A table of mean nearest-neighbour distance, band gap and density for crystals of four elements

Here we summarize PBE+D4 calculations in VASP of the mean nearest-neighbour distance, band gap and density for 16 crystals of four elements. Unlike the other columns, the mean atomic mass is taken from the formula rather than calculated.

```
crystal      structure  mean nearest-neighbour distance (Å)  band gap (eV)  mean atomic mass (u)  density (g/cm³)
AlGaSbAs          P3m1                               2.5102            0.3                  73.3            4.757
Al2Ga2AsP3        Fmm2                               2.3657            1.4                  45.2            3.613
GaAgTeSe        P4/mmm                               2.8029            0.0                  96.0            7.199
CdHgTeS           P3m1                               2.6189            0.0                 118.2            6.504
Ga3InSe2S2        P3m1                               2.4523            0.9                  68.3            4.734
Bi5SbTe5Se        P3m1                               3.0646            0.0                 157.0            8.045
GaIn3As2P2        Fmm2                               2.4715            0.3                  78.2            5.104
AlGaIn2Se6       P-6m2                               2.5702            0.0                  80.0            5.430
NaSr3BiO6         R-3c                               2.2650            1.8                  53.7            5.736
MgZnH4O4          C2/m                               1.1989            3.0                  15.8            3.260
GaInCu2O4        P-3m1                               1.9138            0.4                  47.0            6.242
Ga3InAs2P2        Fmm2                               2.4113            0.7                  67.0            4.914
GaInAsP     I2_12_12_1                               2.4421            0.5                  72.6            5.028
AlInSbAs          Pmm2                               2.5821            0.2                  84.6            4.926
ZnHgTeS           P3m1                               2.4660            0.0                 106.4            6.540
GaCuTeSe        P4/mmm                               2.7020            0.0                  85.0            7.051
```

The density spans from 3.260 g/cm³ for MgZnH4O4 to 8.045 g/cm³ for Bi5SbTe5Se. Crystals with a higher density mostly have a smaller band gap, though the trend is not strict. Compare NaSr3BiO6 and AlGaSbAs. The density is higher for NaSr3BiO6 (5.736 g/cm³ against 4.757 g/cm³), but the band gap of NaSr3BiO6 is larger (1.8 eV against 0.3 eV), contrary to the trend. Taking only the 5 crystals that contain tellurium, the mean density is 7.068 g/cm³. The remaining crystals average 4.886 g/cm³. These calculations do not settle whether each crystal can be made. A few of them have so far been described only on paper.